Collected below are the density of states near the Fermi level, Fermi velocity and lattice parameter a of 13 crystals with the Heusler structure, obtained from rSCAN calculations carried out with VASP. The column for mean atomic mass stands apart from the others, being derived from the formula rather than calculated.

\begin{tabular}{lrrrr}
\hline
crystal & DOS within 0.2 eV of the Fermi level (states/eV per atom) & mean Fermi velocity (×10⁵ m/s) & a (Å) & mean atomic mass (u) \\
\hline
MnNi2Sb & 0.493 & 4.866 & 6.02 & 74 \\
NiAu2Sn & 0.541 & 6.491 & 6.46 & 143 \\
LiAl2Rh & 0.350 & 8.518 & 5.99 & 41 \\
MgZnAg2 & 0.251 & 13.935 & 6.42 & 76 \\
MnCo2Pb & 0.568 & 4.290 & 6.06 & 95 \\
LiGa2Rh & 0.345 & 8.987 & 6.00 & 62 \\
Au2PdSn & 0.427 & 8.094 & 6.60 & 155 \\
Mg2PdPt & 0.347 & 8.208 & 6.28 & 88 \\
Al2NiCu & 0.218 & 10.672 & 5.80 & 44 \\
Ni2CuSn & 0.509 & 6.609 & 5.91 & 75 \\
Ni2AuSn & 0.497 & 7.099 & 6.13 & 108 \\
MgInAg2 & 0.202 & 14.372 & 6.69 & 89 \\
CoAu2Sn & 0.513 & 5.116 & 6.55 & 143 \\
\hline
\end{tabular}

Within this set, MgInAg2 shows the largest lattice parameter a and Al2NiCu the smallest. A higher mean atomic mass generally goes along with a larger lattice parameter a in this table. A comparison of NiAu2Sn with MgInAg2 runs the other way. With 143 u against 89 u, the mean atomic mass of NiAu2Sn is higher, while its lattice parameter a, 6.46 Å against 6.69 Å, is smaller. Averaged over the 3 crystals that contain magnesium, the lattice parameter a is 6.46 Å, whereas the others average 6.15 Å.